On the surface energy and mean nearest-neighbour distance of films with (100) faces

Set out below are the surface energy and mean nearest-neighbour distance of 14 films with (100) faces. Every value was calculated with UPET, using PET-OMAD-S.

| crystal | crystal structure | film | surface energy (J/m²) | mean nearest-neighbour distance (Å) |
|---|---|---|---|---|
| NbAl3(100) | I4/mmm | 7.6 Å | 2.034 | 2.68 |
| Cd3Hg2Se5(100) | I-4m2 | 6.5 Å | 0.300 | 2.59 |
| MoAs2(100) | C2/m | 3.9 Å | 1.330 | 2.53 |
| RbGeCl3(100) | P2_1/m | 16.4 Å | 0.109 | 2.51 |
| Ga2InAs3(100) | I-4m2 | 6.2 Å | 0.614 | 2.49 |
| LuOs2Si2(100) | I4/mmm | 8.2 Å | 2.471 | 2.48 |
| KLiZnS2(100) | I-4m2 | 7.8 Å | 0.441 | 2.48 |
| Ta2NbC3(100) | C2/m | 13.3 Å | 1.573 | 2.16 |
| TiMoN(100) | I-4m2 | 4.2 Å | 1.884 | 2.02 |
| Si2GeSnC2(100) | I-4m2 | 3.5 Å | 0.963 | 1.95 |
| HfTiO4(100) | Pmma | 5.9 Å | 0.933 | 1.90 |
| Al2GaInN4(100) | I-4 | 11.3 Å | 2.497 | 1.88 |
| WO3(100) | P4/ncc | 8.0 Å | 0.912 | 1.78 |
| CaSO4(100) | Cmcm | 7.0 Å | 0.267 | 1.63 |

The surface energy is highest for Al2GaInN4(100), with 2.497 J/m², and lowest for RbGeCl3(100), with 0.109 J/m². The mean nearest-neighbour distance does not appear to follow the surface energy in any consistent way here. A similar surface energy does not guarantee a similar mean nearest-neighbour distance: LuOs2Si2(100) (2.471 J/m²) and Al2GaInN4(100) (2.497 J/m²) have mean nearest-neighbour distances of 2.48 Å and 1.88 Å respectively.